We calculated the maximum atomic spin moments of 9 crystals that contain titanium with PBEsol, using FLEUR. The table collects the results. The mean atomic mass is not a calculated result. It follows from the formula.

```
crystal	structure	max. spin moment of an atom (μB)	mean atomic mass (u)
TiAlAg6	Pmm2	0.31	90.26
TiCrCoNiSb2	R3m	2.82	76.83
Ti3VCo8Sn4	Pm-3m	1.01	71.30
TiFe2	C2/m	1.35	53.19
Ti2TaNbO8	Immm	0.24	41.47
Ti3CrMo2N6	P-6	0.38	39.29
Ti4Cr3N7	C2/m	2.01	31.82
Ti3CrN4	Pm-3m	2.10	31.45
Ti2NbVO8	Pmmm	1.14	30.63
```

The maximum atomic spin moment ranges from 0.24 μB for Ti2TaNbO8 up to 2.82 μB for TiCrCoNiSb2. Sorting by maximum atomic spin moment does not bring the mean atomic mass into any clear order. If we group by whether the crystals contain chromium, the 4 that do average 1.83 μB in maximum atomic spin moment, and the others 0.81 μB.